Density, density of states near the Fermi level, volume per atom and Fermi velocity of crystals of space group Pmmm

Each row gives one of 9 crystals of space group Pmmm, with the density, density of states near the Fermi level, volume per atom and Fermi velocity calculated with rev-vdW-DF2 in CP2K.

```
crystal   density (g/cm³)  DOS within 0.2 eV of the Fermi level (states/eV per atom)  volume per atom (Å³)  mean Fermi velocity (×10⁵ m/s)
NiRu3                11.5                                                      1.251                  13.1                             3.7
Ti2AlCu               5.1                                                      0.972                  15.1                             3.1
V2SiGe                6.1                                                      0.740                  13.8                             4.1
Nb2AlCu               7.2                                                      0.665                  16.0                             3.8
Ti2SiGe               5.3                                                      0.594                  15.5                             3.6
ZrMoSiGe              7.1                                                      0.575                  16.8                             5.3
TiNbGa2               7.3                                                      0.514                  16.0                             4.6
Hf2SiGe              10.3                                                      0.430                  18.4                             4.9
Ta2SiGe              11.7                                                      0.428                  16.4                             8.0
```

As a rule, the volume per atom is smaller where the density of states near the Fermi level is higher, with some exceptions. Compared with V2SiGe, Ti2AlCu has the higher density of states near the Fermi level (0.972 states/eV per atom against 0.740 states/eV per atom) and still the larger volume per atom (15.1 Å³ against 13.8 Å³). The largest volume per atom is found for Hf2SiGe and the smallest for NiRu3, with 18.4 Å³ and 13.1 Å³.